Using VASP and LAK, I worked out the band gaps of 9 crystals that contain fluorine. The results are gathered in the table. All structures were first relaxed with r2SCAN, and the calculations start from those. The mean atomic mass is not a result of the calculations. I read it off the formula.

| crystal | structure | mean atomic mass (u) | band gap (eV) |
|---|---|---|---|
| PbF2 | Pnma | 82 | 4.87 |
| Sr2Ti2Sb2OF2 | I4/mmm | 63 | 0.00 |
| K2PbIF6 | Fm-3m | 53 | 0.00 |
| Sr2OF2 | Cmmm | 46 | 3.09 |
| K2PtF6 | P-3m1 | 43 | 3.14 |
| K2SnF6 | P-3m1 | 35 | 6.43 |
| K2TiF6 | P-3m1 | 27 | 5.58 |
| Na2AlGaF8 | Amm2 | 25 | 6.60 |
| NaAlF4 | Cmcm | 21 | 7.42 |

As a rule of thumb, the mean atomic mass and the band gap pull in opposite directions here: where the mean atomic mass is higher, the band gap tends to be smaller. The tendency does not hold for PbF2 compared with K2PbIF6. Although the mean atomic mass of PbF2 is higher (82 u against 53 u), its band gap, 4.87 eV, is larger than the 0.00 eV of K2PbIF6. Whether each of these crystals can be made is not something these calculations reveal, and some of them are known only on paper.